Properties of point defects in crystals that contain cadmium: defect formation energy, maximum shift of a host atom and outward shift of the neighbours

The following entries cover 12 point defects in crystals that contain cadmium. Their defect formation energy, maximum shift of a host atom and outward shift of the neighbours are calculated values, obtained with SevenNet-0+D3(BJ) in SevenNet.

| crystal | crystal structure | defect | defect formation energy (eV) | max. shift of a host atom (Å) | mean outward shift of neighbours (Å) |
|---|---|---|---|---|---|
| CdPtF6 | R-3 | Cd vacancy, cell of 31 atoms | 5.755 | 0.06 | 0.0 |
| MgZn4CdO6 | P3m1 | Zn vacancy (site 1 of 4), cell of 35 atoms | 5.470 | 0.39 | 0.3 |
| Cd2SnO4 | Pbam | Cd vacancy, cell of 27 atoms | 4.247 | 0.66 | 0.1 |
| Zn4CdS5 | R3m | Zn vacancy (site 4 of 4), cell of 29 atoms | 3.448 | 0.14 | −0.1 |
| Al2CdS4 | I-4 | Cd vacancy, cell of 34 atoms | 3.178 | 0.23 | −0.2 |
| MgZn2CdS4 | P3m1 | Cd vacancy, +1.5% biaxial strain in the (0001) plane, cell of 31 atoms | 3.127 | 0.29 | −0.3 |
| Cd3SeS2 | P3m1 | S vacancy (site 4 of 4), cell of 35 atoms | 2.887 | 0.68 | −0.2 |
| CdSe | wurtzite | Cd vacancy, cell of 35 atoms | 2.370 | 0.35 | −0.3 |
| Cd3Hg2Se2S3 | R3m | Hg-on-Se antisite (next to 4 Hg), cell of 40 atoms | 1.006 | 0.30 | 0.2 |
| KCdSb | P4/nmm | Sb-on-Cd antisite, cell of 24 atoms | 0.778 | 0.15 | 0.1 |
| Zn3CdHg3Te7 | R3m | Hg vacancy (site 3 of 3), cell of 41 atoms | 0.654 | 0.44 | −0.4 |
| CdF2 | fluorite | F vacancy, cell of 23 atoms | −0.080 | 0.17 | 0.1 |

The maximum shift of a host atom ranges from 0.06 Å for the Cd vacancy in CdPtF6 to 0.68 Å for the S vacancy in Cd3SeS2. Sorting the crystals by maximum shift of a host atom leaves the outward shift of the neighbours without any clear pattern.

All defects are taken as neutral, with energies referred to exchange of atoms with the pure elements.